## Ionisation energy, layer spacing and minimum direct gap across a set of sheets that contain oxygen

Using CP2K 2026.2 with LDA, I calculated the ionisation energy, layer spacing and minimum direct gap of 9 sheets that contain oxygen, as listed below.

| crystal | form | ionisation energy (eV) | layer spacing (Å) | minimum direct gap (eV) |
|---|---|---|---|---|
| AlClO | 3 layers | 7.890 | 7.6118 | 6.1 |
| Ge3Sb2O9 | 2 layers | 5.717 | 4.6810 | 3.8 |
| LaIO | 2 layers | 6.727 | 8.9556 | 3.6 |
| Si2CO2 | 2 layers | 7.611 | 6.0304 | 2.7 |
| PbO | 2 layers | 5.055 | 5.7919 | 2.6 |
| SnO | 2 layers | 4.769 | 4.6917 | 2.1 |
| SnPbO2 | 4 layers | 3.748 | 4.7669 | 1.6 |
| Tl2O | 2 layers | 5.047 | 6.2605 | 0.7 |
| LaBiS2O | 2 layers | 5.393 | 13.7418 | 0.6 |

- There was a general tendency for a higher ionisation energy to go with a larger minimum direct gap.
- This did not hold for LaBiS2O compared with SnO. With a higher ionisation energy of 5.393 eV against 4.769 eV, LaBiS2O still had a smaller minimum direct gap, 0.6 eV against 2.1 eV.
- I found a further exception in Si2CO2 compared with Ge3Sb2O9. The ionisation energy of Si2CO2 was higher (7.611 eV vs. 5.717 eV), but the minimum direct gap of Si2CO2 was smaller (2.7 eV vs. 3.8 eV).
- The lowest ionisation energy belonged to SnPbO2 (3.748 eV) and the highest ionisation energy to AlClO (7.890 eV).